**Table of band gaps for crystals that contain fluorine**

The table below lists the band gaps of 20 crystals that contain fluorine, calculated with MS2 in VASP. Structural relaxation had been performed separately, with PBEsol, before the values reported here were computed. No calculation is involved in the mean atomic mass, which is fixed by the chemical formula.

| crystal | structure | mean atomic mass (u) | band gap (eV) |
|---|---|---|---|
| BaSrNF | R3m | 64.5 | 1.672 |
| Ag4AsF | R-3m | 87.6 | 0.000 |
| Co2PF | R-3m | 42.0 | 0.000 |
| CdF2 | fluorite | 50.1 | 3.321 |
| K2YTe2F | Cmmm | 73.5 | 1.243 |
| K2NaCoF6 | F-43m | 27.4 | 0.000 |
| SnPbF4 | R-3m | 67.0 | 3.285 |
| Li2YTe2F | Cmmm | 62.8 | 0.726 |
| LiCd5O3F5 | R3m | 50.9 | 0.957 |
| LaOF | R-3m | 58.0 | 4.550 |
| YOF | R-3m | 41.3 | 5.339 |
| Na3Ag2F5 | R-3m | 38.0 | 1.699 |
| Na3Li2F5 | R-3m | 17.8 | 7.306 |
| InOF | R-3m | 49.9 | 1.681 |
| WMoN3F3 | Cm | 47.4 | 0.000 |
| MnCoF4 | Cmmm | 31.6 | 1.477 |
| Na3CoF6 | Fm-3m | 24.2 | 0.000 |
| CrMoN3F3 | Cm | 30.9 | 0.000 |
| YAg2Te2F | Cmmm | 96.5 | 0.000 |
| K3CoF6 | Fm-3m | 29.0 | 2.896 |

The crystals Co2PF and YOF have nearly the same mean atomic mass (42.0 u and 41.3 u) but clearly different values of band gap (0.000 eV and 5.339 eV). Comparing the columns for mean atomic mass and band gap reveals no consistent trend.